Listed below are 7 films that contain platinum together with their minimum direct gap and surface energy. All values were calculated with PBEsol using Quantum ESPRESSO 7.5.

<table>
<tr><th>crystal</th><th>crystal structure</th><th>film</th><th>minimum direct gap (eV)</th><th>surface energy (J/m²)</th></tr>
<tr><td>PtP2(001)</td><td>Pa-3</td><td>5.7 Å</td><td>0.500</td><td>1.4</td></tr>
<tr><td>Cs2PtH6(110)</td><td>Fm-3m</td><td>9.4 Å</td><td>3.745</td><td>0.2</td></tr>
<tr><td>PtGeSe(100)</td><td>Pca2_1</td><td>6.0 Å</td><td>1.256</td><td>0.7</td></tr>
<tr><td>PtSnS4(110)</td><td>Imma</td><td>7.6 Å</td><td>0.524</td><td>0.6</td></tr>
<tr><td>PdPtS2(110)</td><td>Pmm2</td><td>12.1 Å</td><td>0.308</td><td>0.8</td></tr>
<tr><td>PdPtSe4(001)</td><td>P2_1/c</td><td>8.9 Å</td><td>0.535</td><td>0.6</td></tr>
<tr><td>Hf2NiPtSn2(11-20)</td><td>R3m</td><td>4.4 Å</td><td>0.328</td><td>1.8</td></tr>
</table>

Of all crystals in the table, Cs2PtH6(110) has the lowest surface energy (0.2 J/m²) and Hf2NiPtSn2(11-20) the highest (1.8 J/m²). When the crystals are compared by minimum direct gap, those with the larger values are mostly found to have a lower surface energy. This does not hold for every pair. PtGeSe(100) has a larger minimum direct gap than PtSnS4(110) (1.256 eV against 0.524 eV), but a higher surface energy (0.7 J/m² against 0.6 J/m²).